Below are 7 crystals of space group Cmmm that contain selenium with their density of states near the Fermi level and density. The values come from calculations with PBEsol, run in VASP. Note on the mean atomic mass: it is taken from the formula. It was not calculated.

| crystal | DOS within 0.2 eV of the Fermi level (states/eV per atom) | density (g/cm³) | mean atomic mass (u) |
|---|---|---|---|
| TiTaSe4 | 0.5 | 6.7 | 90.8 |
| GaIn3Se4 | 0.4 | 6.4 | 91.3 |
| TiSnSe4 | 0.3 | 5.4 | 80.4 |
| NaLiTa2Se6 | 0.2 | 6.3 | 86.6 |
| ZrSnSe4 | 0.2 | 5.5 | 87.6 |
| HfSnSe4 | 0.2 | 6.5 | 102.2 |
| Al4TeSeO4 | 0.1 | 4.9 | 37.8 |

The density ranges from 4.9 g/cm³ for Al4TeSeO4 to 6.7 g/cm³ for TiTaSe4. Crystals with a higher mean atomic mass mostly have a higher density. One exception is GaIn3Se4. It has a higher mean atomic mass than TiTaSe4 (91.3 u against 90.8 u), but a lower density (6.4 g/cm³ against 6.7 g/cm³). GaIn3Se4 is less dense than TiTaSe4 because its atoms take up more room. The volumes per atom are 23.6 Å³ and 22.4 Å³. This outweighs the heavier atoms of GaIn3Se4.